Each of the 13 films with (11-20) faces below appears with its band gap and ionisation energy, computed with r2SCAN in VASP. All calculations use structures relaxed beforehand with LDA.

\begin{tabular}{lrrrr}
\hline
crystal & crystal structure & film & band gap (eV) & ionisation energy (eV) \\
\hline
MgZnSe2(11-20) & R3m & 4.0 Å & 3.320 & 6.33 \\
Mg2SeS(11-20) & R3m & 6.1 Å & 3.445 & 6.22 \\
MgZnO2(11-20) & R3m & 4.8 Å & 2.462 & 5.58 \\
Ga2In2As3P(11-20) & R3m & 4.1 Å & 1.910 & 5.47 \\
AlGa4As3P2(11-20) & R3m & 7.8 Å & 1.312 & 5.40 \\
In3AsP2(11-20) & P3m1 & 8.3 Å & 1.520 & 5.33 \\
B3SbAsP(11-20) & P3m1 & 6.8 Å & 0.522 & 5.25 \\
InSb(11-20) & wurtzite & 11.4 Å & 1.159 & 4.89 \\
Pb3TeSeS(11-20) & P3m1 & 8.6 Å & 1.294 & 4.81 \\
TiClF(11-20) & P6\_3/mmc & 8.1 Å & 0.451 & 4.28 \\
LiZnSb(11-20) & P6\_3mc & 8.7 Å & 0.872 & 4.12 \\
Y2Ga5In3N10(11-20) & – & 8 Å, Y at the surface & 1.618 & 3.74 \\
Ba2PCl(11-20) & R-3m & 11.4 Å & 1.014 & 3.01 \\
\hline
\end{tabular}

At 6.33 eV, the ionisation energy of MgZnSe2(11-20) is the highest in the table, while Ba2PCl(11-20) has the lowest, 3.01 eV. There is a tendency for the ionisation energy to be higher where the band gap is larger. This does not hold for Y2Ga5In3N10(11-20) and B3SbAsP(11-20). The band gap of Y2Ga5In3N10(11-20) is larger (1.618 eV against 0.522 eV), while its ionisation energy is lower (3.74 eV against 5.25 eV). A mean ionisation energy of 6.04 eV holds for the 3 crystals that contain magnesium, against 4.63 eV for all others.